**Survey of effective electron mass and formation energy in crystals of three elements**

This table brings together the effective electron mass and formation energy of 6 crystals of three elements. The numbers come from calculations with PBEsol in SIESTA.

```
crystal   structure  electron mass (mₑ)  formation energy (eV/atom)
Mg4Ta2O9        P-3               2.408                     −2.8637
ScInN2         Imma               0.138                     −1.1533
Mg2Pd3O8     P6_3mc               1.389                     −1.2193
Si5CN8        F-43m               0.486                     −0.8975
YTaO4        P4/nbm               2.801                     −3.4389
Na6I5Cl        C2/m               0.292                     −1.6116
```

The formation energy and the effective electron mass pull in opposite directions. A higher formation energy usually means a smaller effective electron mass. Not every crystal fits, though. Mg2Pd3O8 has a formation energy of −1.2193 eV/atom against −1.6116 eV/atom for Na6I5Cl, but its effective electron mass, at 1.389 mₑ, is larger than the 0.292 mₑ of Na6I5Cl. YTaO4 stands out with the largest effective electron mass in the table (2.801 mₑ), and ScInN2 has the smallest effective electron mass (0.138 mₑ). Averaged over the 3 crystals that contain oxygen, the effective electron mass is 2.199 mₑ. For the others it is 0.305 mₑ.